### Formation energy and shear modulus for a set of crystals that contain hafnium

The formation energy and shear modulus given here for 19 crystals that contain hafnium were calculated, with PET-OMAD-S as the method and UPET as the code. Keep in mind that the mean atomic mass comes from the formula alone, not from the calculations.

```
crystal        structure  formation energy (eV/atom)  mean atomic mass (u)  shear modulus (GPa)
MgHfBi2             R-3m                     −0.1278                 155.2                 21.6
HfWSi2            P4/mmm                     −0.2694                 104.6                 29.3
ScHfGa2Mo2          Amm2                     −0.3323                  92.5                 60.5
HfAgSi2           P4/nmm                     −0.3889                  85.6                 68.1
Hf4ZnAl4Ga2Ag        P-1                     −0.4207                  94.5                 77.8
Hf4TiTaNb2Si8       Cmmm                     −0.4692                  84.6                 46.0
ZrHfRu2Sb2           R3m                     −0.5585                 119.2                 25.9
Hf2TaVC2              Cm                     −0.5896                 102.1                 82.2
HfSnS4               I-4                     −0.7338                  70.9                  7.3
Hf6TaWC8          I4/mmm                     −0.8476                  95.7                167.0
Hf2TiC3             Immm                     −0.9406                  73.5                160.1
HfMoN2            P4/mmm                     −1.1071                  75.6                136.9
ZrHf3Si4Se2S2       I4mm                     −1.1875                  80.1                 79.0
ZrHf3Ti2C3N3        P31m                     −1.2838                  66.7                136.2
HfTi2C2N           P-3m1                     −1.2947                  52.0                176.3
Hf3C2N              Immm                     −1.3997                  95.6                172.3
HfTiCN                Cm                     −1.4812                  63.1                170.5
Hf5CN4              I4/m                     −1.7979                  96.0                165.6
Hf4Ti3N7            C2/m                     −1.9309                  68.3                153.4
```

At the top of the range in shear modulus sits HfTi2C2N with 176.3 GPa, and at the bottom HfSnS4 with 7.3 GPa. As a rule, the formation energy tends to be lower where the shear modulus is higher.

An example that does not fit is ScHfGa2Mo2, whose shear modulus (60.5 GPa) is higher than that of HfSnS4 (7.3 GPa), although its formation energy (−0.3323 eV/atom) is higher than that of HfSnS4 (−0.7338 eV/atom). Hf4ZnAl4Ga2Ag and ZrHf3Si4Se2S2 have nearly the same shear modulus (77.8 GPa and 79.0 GPa), but clearly different formation energy: −0.4207 eV/atom against −1.1875 eV/atom. The calculations do not establish that all of these crystals can be made, and a few of them exist only on paper.